Maximum atomic spin moment and maximum gap near the Fermi level across a set of point defects in crystals that contain tellurium

The table below lists the calculated maximum atomic spin moment and maximum gap near the Fermi level of 10 point defects in crystals that contain tellurium, obtained with HSE06 in VASP. All calculations start from structures that had already been relaxed with PBE.

| crystal | crystal structure | defect | max. spin moment of an atom (μB) | max. gap near the Fermi level (eV) |
|---|---|---|---|---|
| MgTe | wurtzite | Br-doped, −0.5% biaxial strain in the (0001) plane, cell of 36 atoms | 0.02 | 2.6 |
| KLaTe2 | R-3m | K interstitial, cell of 29 atoms | 0.10 | 2.2 |
| EuPbTe2 | R-3m | Pb-on-Eu antisite, cell of 28 atoms | 6.73 | 1.8 |
| CdTe | zinc blende | Cd-on-Te antisite, cell of 32 atoms | 0.00 | 1.6 |
| MgZnCd2Te4 | I-4 | Au-doped, cell of 32 atoms | 0.15 | 1.4 |
| BaTe | rock salt | Te vacancy, cell of 31 atoms | 0.04 | 1.2 |
| Ba2TeO | C2/m | Te vacancy, +0.75% biaxial strain in the (11-20) plane, cell of 35 atoms | 0.02 | 0.9 |
| BaAl4PbTe8 | P422 | Al vacancy (site 2 of 2), cell of 27 atoms | 0.24 | 0.9 |
| ZnCdTe2 | P3m1 | Tl-doped, cell of 36 atoms | 0.17 | 0.6 |
| HgCdTe2 | R3m | Te-on-Cd antisite, cell of 28 atoms | 0.00 | 0.5 |

Of all entries, Br-doped MgTe shows the largest maximum gap near the Fermi level, 2.6 eV, and the Te-on-Cd antisite in HgCdTe2 the smallest, 0.5 eV. For these crystals, the maximum gap near the Fermi level and the maximum atomic spin moment appear to vary independently of each other.